# Crystals of three elements: density and volume per atom

The following table gives the density and volume per atom of 14 crystals of three elements. The values are results of rev-vdW-DF2 calculations carried out in Quantum ESPRESSO 7.5. Mean atomic masses were obtained from the formulae rather than computed.

| crystal | structure | density (g/cm³) | volume per atom (Å³) | mean atomic mass (u) |
|---|---|---|---|---|
| CoSO | P3m1 | 4.9 | 12.0 | 35.7 |
| Hf2Se3S | P3m1 | 7.2 | 24.2 | 104.3 |
| AlB2P3 | Fmm2 | 2.0 | 19.2 | 23.6 |
| SrSnBr4 | P4/nmm | 4.6 | 31.3 | 87.7 |
| B3SbN4 | P-6m2 | 3.9 | 11.3 | 26.3 |
| W4Te5S3 | Pm | 8.4 | 24.1 | 122.5 |
| GeSb4Te4 | P-3m1 | 6.3 | 31.1 | 118.9 |
| ScAlCl6 | R3 | 2.5 | 24.0 | 35.6 |
| Mo2Te3S | P3m1 | 7.2 | 23.5 | 101.1 |
| MgSnTe2 | P-6m2 | 4.2 | 39.7 | 99.6 |
| AlBN2 | P-3m1 | 2.2 | 12.4 | 16.5 |
| HfMoTe4 | P-6m2 | 7.8 | 27.8 | 130.8 |
| B6AsN5 | P-62m | 2.8 | 10.3 | 17.5 |
| ZrPtS4 | P-3m1 | 5.6 | 20.5 | 69.1 |

Sorting the table by volume per atom shows the mean atomic mass increasing for the most part. The tendency fails for SrSnBr4 relative to W4Te5S3: the volume per atom is larger for SrSnBr4 (31.3 Å³, as against 24.1 Å³), whereas the mean atomic mass is lower (87.7 u, as against 122.5 u).